Listed here are 11 crystals of space group P4/mmm that contain bismuth, each with its lattice parameter a, elastic constant C13, transverse speed of sound and density as calculated in UPET 0.3.1 at the PET-OMat-S level.

| crystal | a (Å) | C13 (GPa) | transverse speed of sound (km/s) | density (g/cm³) |
|---|---|---|---|---|
| YPbBi2 | 5.26 | 43 | 1.155 | 9.76 |
| NaLaBiI | 4.68 | 11 | 1.679 | 5.68 |
| BaPd2Bi2 | 4.62 | 43 | 1.309 | 9.11 |
| CaPbBi2 | 5.15 | 34 | 1.041 | 8.84 |
| K2NbBiO6 | 4.16 | 23 | 3.959 | 5.47 |
| K3Bi2SbO9 | 4.21 | 9 | 3.491 | 5.92 |
| LiBi | 3.34 | 17 | 1.040 | 7.40 |
| LaPbBi2 | 5.11 | 43 | 1.281 | 10.08 |
| K3TaBi2O9 | 4.19 | 17 | 3.525 | 6.46 |
| K3VBi2O9 | 4.18 | 2 | 3.492 | 5.57 |
| LaAl2BiO6 | 3.80 | 128 | 4.007 | 7.54 |

Crystals with a higher density mostly have a higher elastic constant C13 as well, although the trend is not strict. One exception to this is K3Bi2SbO9, which has a higher density than K2NbBiO6 (5.92 g/cm³ against 5.47 g/cm³), yet its elastic constant C13 of 9 GPa is lower than the 23 GPa of K2NbBiO6. The highest elastic constant C13 in the table belongs to LaAl2BiO6 (128 GPa), and the lowest to K3VBi2O9 (2 GPa).

These results say nothing about whether every crystal listed here can be synthesised, and some are known only from calculations.